Results for point defects in crystals that contain sulfur: maximum atomic spin moment and maximum gap near the Fermi level

Below are maximum atomic spin moment and maximum gap near the Fermi level for 11 point defects in crystals that contain sulfur, as obtained from calculations with HSE03 in VASP 6.6.1. Prior to these calculations, all structures had been relaxed with r2SCAN.

| crystal | crystal structure | defect | max. spin moment of an atom (μB) | max. gap near the Fermi level (eV) |
|---|---|---|---|---|
| Mg2BeSeS2 | P3m1 | Be vacancy, cell of 23 atoms | 0.40 | 2.63 |
| Mg2SeS | R3m | Mg vacancy (next to 3 S and 1 Se), cell of 31 atoms | 0.39 | 2.45 |
| SnPS3 | Pc | S-on-P antisite (site 2 of 2), cell of 40 atoms | 0.36 | 1.19 |
| MoS2 | – | 7.14% I, sheet | 0.35 | 1.37 |
| Sb2S3 | – | Sb-on-S antisite (2-fold site), sheet, cell of 30 atoms | 0.32 | 0.92 |
| MgCdSeS | P3m1 | Cd vacancy, cell of 35 atoms | 0.30 | 1.89 |
| Mg2Zn2Se3S | P3m1 | P-doped, cell of 32 atoms | 0.28 | 2.29 |
| ZnHgSeS | P3m1 | Cu-doped, cell of 36 atoms | 0.26 | 0.62 |
| Cu2WS4 | – | 6.25% As, sheet | 0.25 | 1.15 |
| Cd6TeSe2S3 | Cm | Cd vacancy (site 6 of 6), cell of 35 atoms | 0.23 | 1.22 |
| Cd3Hg3Se4S2 | P3m1 | Hg vacancy (site 2 of 3), cell of 35 atoms | 0.00 | 0.54 |

The data show a tendency for maximum atomic spin moment to increase with maximum gap near the Fermi level: entries with a larger maximum gap near the Fermi level mostly have a larger maximum atomic spin moment. The tendency does not hold for P-doped Mg2Zn2Se3S compared with the S-on-P antisite in SnPS3. With maximum gap near the Fermi level values of 2.29 eV and 1.19 eV, their maximum atomic spin moments are 0.28 μB and 0.36 μB, so the maximum atomic spin moment of P-doped Mg2Zn2Se3S is smaller.